## Poisson's ratio, Young's modulus and density computed for crystals of space group I-42m

The table below lists the Poisson's ratio, Young's modulus and density of 7 crystals of space group I-42m, all calculated with Stillinger-Weber in LAMMPS.

```
crystal     Poisson's ratio  Young's modulus (GPa)  density (g/cm³)
Hg4Te3Se               0.35                     41             8.14
ZnCdHg2Te4             0.33                     46             6.99
Hg4TeS3                0.35                     56             7.88
Zn4Te3Se               0.32                     68             5.59
Cd4TeSeS2              0.26                     79             5.40
Zn4TeSe2S              0.31                     88             5.11
Zn4TeSeS2              0.31                     91             4.84
```

Averaged over the 3 crystals that contain mercury, the Poisson's ratio is 0.34. For the remaining crystals the mean is 0.30. As a rough guide, the crystals whose density is higher are mostly also the ones whose Poisson's ratio is higher. The tendency does not hold for Cd4TeSeS2 and Zn4TeSeS2. Although Cd4TeSeS2 has a higher density (5.40 g/cm³ against 4.84 g/cm³), its Poisson's ratio (0.26) is lower than that of Zn4TeSeS2 (0.31).